### Calculated maximum shift of a host atom and maximum gap near the Fermi level of point defects in crystals that contain cadmium

In the unnamed code, with r2SCAN+rVV10, the maximum shift of a host atom and maximum gap near the Fermi level were calculated for 11 point defects in crystals that contain cadmium, and the table reports the results.

```
crystal      crystal structure                                                                         defect  max. shift of a host atom (Å)  max. gap near the Fermi level (eV)
CdSiSnO5                  C2/c                                            Si-on-Sn antisite, cell of 48 atoms                          0.265                                 2.8
Cd2SiGeO6                   R3                                              Cd interstitial, cell of 41 atoms                          0.399                                 2.1
Mg2ZnCdO4               P4/mmm                                               F interstitial, cell of 33 atoms                          1.236                                 1.5
ZnCdSeS                   Pmm2  Zn-on-Cd antisite, +0.75% biaxial strain in the (100) plane, cell of 32 atoms                          0.168                                 1.4
CdPbSeS                    R3m                                               O interstitial, cell of 29 atoms                          0.656                                 1.4
MgZn2Cd2Te5                R3m                           Te vacancy (next to 1 Mg and 3 Zn), cell of 29 atoms                          0.973                                 1.4
CdHgS2                     R3m                            S vacancy (next to 1 Cd and 3 Hg), cell of 27 atoms                          0.689                                 1.3
Cd2SeS                   P-4m2                                             S-on-Se antisite, cell of 32 atoms                          0.086                                 1.2
MgZn3Cd2O6                  Cm                              Cd-on-Zn antisite (site 1 of 3), cell of 36 atoms                          0.202                                 0.8
Cd4PbS5                   C2/m                                     S vacancy (next to 6 Cd), cell of 29 atoms                          0.484                                 0.7
CdSn5S6                     Pm                               S-on-Sn antisite (site 3 of 5), cell of 24 atoms                          0.489                                 0.6
```

Of all entries, the Si-on-Sn antisite in CdSiSnO5 shows the largest maximum gap near the Fermi level and the S-on-Sn antisite in CdSn5S6 the smallest, with 2.8 eV and 0.6 eV respectively. The maximum gap near the Fermi level gives no clear indication of the maximum shift of a host atom here. The 4 crystals that contain oxygen have a mean maximum gap near the Fermi level of 1.8 eV, the others one of 1.1 eV.